Calculations with PBE+D3(BJ) in CP2K were carried out for 9 crystals of space group P-6m2. The table gives the resulting densities of states near the Fermi level. The structures used here are those obtained from a relaxation with PBEsol. The column for mean atomic mass requires no calculation of the kind described above. It is determined by the formula.

| crystal | mean atomic mass (u) | DOS within 0.2 eV of the Fermi level (states/eV per atom) |
|---|---|---|
| SrAg4CS | 80 | 0.21 |
| Cd4CuAs3 | 92 | 0.32 |
| BiSbTe4 | 140 | 0.68 |
| LiMg7 | 22 | 0.32 |
| BiSbSe4 | 108 | 0.61 |
| BiSbS4 | 76 | 0.60 |
| InAlSb2 | 96 | 0.65 |
| CuSn4As3 | 95 | 0.47 |
| Mg4CuAs3 | 48 | 0.16 |

- On the whole, the mean atomic mass is higher where the density of states near the Fermi level is higher, though the tendency is not strict.
- Comparing BiSbS4 with Cd4CuAs3 gives a counterexample. The density of states near the Fermi level is higher for BiSbS4 (0.60 states/eV per atom against 0.32 states/eV per atom), while the mean atomic mass is lower (76 u against 92 u).
- The density of states near the Fermi level ranges from 0.16 states/eV per atom for Mg4CuAs3 to 0.68 states/eV per atom for BiSbTe4.